# Calculated bulk modulus and band gap of crystals of space group I-42m

The table below lists the bulk modulus and band gap of 13 crystals of space group I-42m, as calculated with LDA in CP2K 2026.2.

```
crystal     bulk modulus (GPa)  band gap (eV)
Ga4AsP3                     86          1.299
Al4AsP3                     85          1.339
Zn2GaAgS4                   83          1.393
ZnAl2SiAs4                  77          1.297
ZnGa2SiAs4                  76          0.805
GaCd2AgS4                   71          0.754
Zn4TeSe2S                   70          1.297
In4AsP3                     68          0.272
GaCd2AgSe4                  61          0.209
Ag2HgSnSe4                  59          0.000
Hg4TeS3                     57          0.000
Ag2HgSiTe4                  53          0.000
Cs2HgSnTe4                  21          0.529
```

- At the upper end of the range of bulk moduli stands Ga4AsP3 with 86 GPa, and at the lower end Cs2HgSnTe4 with 21 GPa.
- As a rule, those crystals whose band gap is larger also have a bulk modulus that is higher.
- Not every pair follows the trend. Cs2HgSnTe4, whose band gap is larger than that of Ag2HgSnSe4 (0.529 eV versus 0.000 eV), has a bulk modulus of 21 GPa, which is lower than the 59 GPa found for Ag2HgSnSe4.
- Averaged over the 4 crystals that contain mercury, the bulk modulus is 48 GPa. For the remaining crystals the average is 75 GPa.
- No monotonic trend in the bulk modulus appears down the group in the series Al4AsP3 85 GPa, Ga4AsP3 86 GPa, In4AsP3 68 GPa.

Calculations with LDA tend to give band gaps below the measured values.